# Computed density and mean nearest-neighbour distance across crystals that contain zirconium

We report the density and mean nearest-neighbour distance of 9 crystals that contain zirconium, calculated at the r2SCAN level with the unnamed code. No calculation enters the mean atomic mass, which is fixed by the formula.

| crystal | mean atomic mass (u) | density (g/cm³) | mean nearest-neighbour distance (Å) |
|---|---|---|---|
| Sr2ZrSnO6 (P4/mmm) | 48.12 | 5.775 | 2.207 |
| ZrSi2 (fluorite) | 49.13 | 3.936 | 2.723 |
| Zr4C3O (Cmmm) | 52.12 | 6.744 | 2.317 |
| ZrCoP2 (P4/nmm) | 53.03 | 6.171 | 2.426 |
| ZrMoN2 (P312) | 53.80 | 8.053 | 2.222 |
| ZrHfNb2N4 (Pmm2) | 63.94 | 9.477 | 2.224 |
| ZrGa2 (Cmcm) | 76.89 | 6.968 | 2.740 |
| ZrPdSn (half-Heusler) | 105.45 | 8.178 | 2.753 |
| ZrTa4 (I4/m) | 163.00 | 14.255 | 2.871 |

A larger mean nearest-neighbour distance mostly goes with a higher mean atomic mass, though not in every case. Compared with ZrMoN2, ZrSi2 has a larger mean nearest-neighbour distance (2.723 Å versus 2.222 Å) and yet a lower mean atomic mass (49.13 u versus 53.80 u). Across the set, mean nearest-neighbour distance spans 2.207 Å (Sr2ZrSnO6) to 2.871 Å (ZrTa4).